Minimum optical phonon frequency and volume per atom of crystals that contain oxygen

The following table collects calculated minimum optical phonon frequency and volume per atom for 7 crystals that contain oxygen. We obtain them with SevenNet-0 in SevenNet. The mean atomic mass in the table follows from the formula rather than from the calculations.

| crystal | mean atomic mass (u) | min. optical phonon at Γ (cm⁻¹) | volume per atom (Å³) |
|---|---|---|---|
| CaZr2PbO6 (P4/mmm) | 52.6 | -157.15 | 14.616 |
| ZnSn4O5 (R-3m) | 62.0 | -166.75 | 15.135 |
| Ba2SrHf3O9 (P4/mmm) | 69.4 | 29.04 | 14.618 |
| MgCuO2 (Pmn2_1) | 30.0 | 65.95 | 12.006 |
| HgPdO2 (Pmna) | 84.8 | -31.18 | 15.045 |
| Cs2ScTa2O8 (P4/mmm) | 61.6 | -257.41 | 17.593 |
| GdLu4Y3O12 (Pm) | 65.8 | -76.29 | 13.715 |

Crystals with a higher minimum optical phonon frequency mostly have a smaller volume per atom. Ba2SrHf3O9 runs against this tendency: its minimum optical phonon frequency is higher than that of GdLu4Y3O12 (29.04 cm⁻¹ against -76.29 cm⁻¹), yet its volume per atom is larger (14.618 Å³ against 13.715 Å³).

HgPdO2 and CaZr2PbO6 also break the tendency: HgPdO2 has the higher minimum optical phonon frequency, -31.18 cm⁻¹ against -157.15 cm⁻¹, but its volume per atom of 15.045 Å³ is larger than the 14.616 Å³ of CaZr2PbO6. Of all entries, Cs2ScTa2O8 has the largest volume per atom, at 17.593 Å³, and MgCuO2 the smallest volume per atom, at 12.006 Å³.

The table lists imaginary frequencies as negative numbers. Any such value shows that the structure, as given, is not stable. These calculations leave open whether every crystal here can be made. Some of them exist only on paper.